## Results for crystals of space group P31m that contain tellurium: lattice parameter a, effective hole mass and effective electron mass

Here we summarize r2SCAN calculations in VASP 6.6.1 of the lattice parameter a, effective hole mass and effective electron mass for 10 crystals of space group P31m that contain tellurium.

```
crystal        a (Å)  hole mass (mₑ)  electron mass (mₑ)
Zn6TeS5        6.736            0.44               0.192
ZnCd5Te6       7.927            0.25               0.096
Cd5HgTe6       8.025            0.20               0.074
Zn6Te5S        7.323            0.29               0.146
Zn6Te5Se       7.378            0.28               0.128
Mg5ZnTe6       7.845            0.46               0.198
Zn6Te5O        7.161            0.25               0.110
Cd12TeSe2S9    7.328            0.38               0.134
Zn6Cd6TeSe2S9  7.018            0.37               0.157
Cd6Te5Se       7.936            0.25               0.094
```

On the whole, a larger effective electron mass goes with a smaller lattice parameter a, but not in every case. The trend does not hold for Mg5ZnTe6 and Zn6Te5O. With 0.198 mₑ against 0.110 mₑ, Mg5ZnTe6 has the larger effective electron mass, and still its lattice parameter a, at 7.845 Å, is larger than that of Zn6Te5O, at 7.161 Å.